## Crystals of space group I4/mcm that contain oxygen: band gaps

Here we collect calculated band gaps for 6 crystals of space group I4/mcm that contain oxygen. The calculations used r2SCAN and were run in GPAW 26.7.0. All structures used here were first relaxed with PBEsol. Keep in mind that the mean atomic mass is taken from the formula and is not an outcome of the calculations.

\begin{tabular}{lrr}
\hline
crystal & band gap (eV) & mean atomic mass (u) \\
\hline
LuAlO3 & 0.000 & 49.99 \\
LuScO3 & 0.951 & 53.58 \\
LuYO3 & 2.224 & 62.37 \\
SrTiO3 & 2.399 & 36.70 \\
ScAlO3 & 3.178 & 23.99 \\
YAlO3 & 4.232 & 32.78 \\
\hline
\end{tabular}

The band gap ranges from 0.000 eV for LuAlO3 to 4.232 eV for YAlO3. The mean atomic mass and the band gap tend to move in opposite directions here: a higher mean atomic mass usually comes with a smaller band gap.

The trend does not hold for LuYO3 and LuAlO3. The mean atomic mass is 62.37 u for LuYO3 and 49.99 u for LuAlO3, while the band gap is 2.224 eV and 0.000 eV respectively, so the band gap of LuYO3 is larger. The mean band gap is 1.058 eV for the 3 crystals that contain lutetium and 3.270 eV for all others.